# Films with (110) faces: mean nearest-neighbour distance and surface energy

Each of the 10 films with (110) faces in this table has its mean nearest-neighbour distance and surface energy given, calculated with MACE-MPA-0 in MACE.

| crystal | crystal structure | film | mean nearest-neighbour distance (Å) | surface energy (J/m²) |
|---|---|---|---|---|
| ZrN(110) | rock salt | 11.4 Å | 2.239 | 2.4 |
| AlP(110) | zinc blende | 3.9 Å | 2.311 | 0.8 |
| TiNiSi(110) | half-Heusler | 7.8 Å | 2.346 | 2.0 |
| Ti2MnCo(110) | P4/mmm | 4.2 Å | 2.428 | 2.1 |
| Co3Pd(110) | Pmmm | 6.2 Å | 2.439 | 1.7 |
| Ta3Co2Mo(110) | Fmm2 | 6.4 Å | 2.479 | 2.6 |
| Al5Cu3Ru2(110) | C2/m | 11.9 Å | 2.496 | 1.6 |
| HfCoW(110) | Fmmm | 8.5 Å | 2.521 | 2.2 |
| NbAlRu2(110) | P4/mmm | 6.5 Å | 2.639 | 2.1 |
| GePb(110) | zinc blende | 6.8 Å | 2.777 | 0.4 |

In this table the mean nearest-neighbour distance and the surface energy show no clear relation. The mean nearest-neighbour distance of Ta3Co2Mo(110) is 2.479 Å, that of Al5Cu3Ru2(110) 2.496 Å, close to each other. Yet the surface energy is 2.6 J/m² for Ta3Co2Mo(110) and 1.6 J/m² for Al5Cu3Ru2(110). The mean nearest-neighbour distance ranges from 2.239 Å for ZrN(110) up to 2.777 Å for GePb(110).